The following table presents the electron affinity, ionisation energy and band gap of 15 films with (11-20) faces, as calculated with PBE using CP2K. The calculations rest on crystal structures obtained beforehand by relaxation with PBEsol.

| crystal | crystal structure | film | electron affinity (eV) | ionisation energy (eV) | band gap (eV) |
|---|---|---|---|---|---|
| Al2GaInP4(11-20) | R3m | 9.8 Å | 4.55 | 5.6 | 1.0 |
| HfSiC2(11-20) | P3m1 | 8.3 Å | 2.92 | 3.9 | 1.0 |
| CdPb3Te4(11-20) | R-3m | 6.7 Å | 4.01 | 4.3 | 0.3 |
| ScInN2(11-20) | R-3m | 9.8 Å | 3.71 | 4.2 | 0.5 |
| AlN(11-20) | P6_3/mmc | 13.2 Å | 2.53 | 4.7 | 2.1 |
| Zn5Se2S3(11-20) | R3m | 7.7 Å | 3.36 | 5.8 | 2.5 |
| NaYSO(11-20) | P3m1 | 8.5 Å | 2.01 | 4.8 | 2.8 |
| MgZnO2(11-20) | – | 8 Å, Mg at the surface | 3.84 | 4.7 | 0.9 |
| SiGe(11-20) | P3m1 | 7.8 Å, H-capped | 3.36 | 4.6 | 1.2 |
| Al2SbAs(11-20) | P3m1 | 8.4 Å | 3.89 | 5.2 | 1.3 |
| Zn2TeS(11-20) | P3m1 | 6.1 Å | 3.42 | 5.6 | 2.2 |
| AlBP2(11-20) | P3m1 | 10.5 Å | 4.18 | 4.9 | 0.8 |
| LiGaO2(11-20) | R-3m | 4.4 Å | 3.46 | 5.5 | 2.0 |
| AlGaInP3(11-20) | P3m1 | 5.9 Å | 4.89 | 5.5 | 0.6 |
| Al2AsP(11-20) | P3m1 | 15.7 Å | 3.88 | 5.5 | 1.6 |

Among the crystals in the table, AlGaInP3(11-20) has the largest electron affinity, at 4.89 eV, and NaYSO(11-20) has the smallest electron affinity, at 2.01 eV. Crystals with a larger electron affinity generally have a smaller band gap, although the relation is not strict. One deviation concerns Al2GaInP4(11-20) and ScInN2(11-20). The electron affinity is larger for Al2GaInP4(11-20), at 4.55 eV against 3.71 eV, but the band gap of Al2GaInP4(11-20), 1.0 eV, is larger than that of ScInN2(11-20), 0.5 eV. For SiGe(11-20) the electron affinity is 3.36 eV and for Zn2TeS(11-20) it is 3.42 eV, almost the same value, while the band gap amounts to 1.2 eV for the former and 2.2 eV for the latter. A comparison of averages gives a mean electron affinity of 4.38 eV for the 4 crystals that contain phosphorus, against 3.32 eV for all other entries.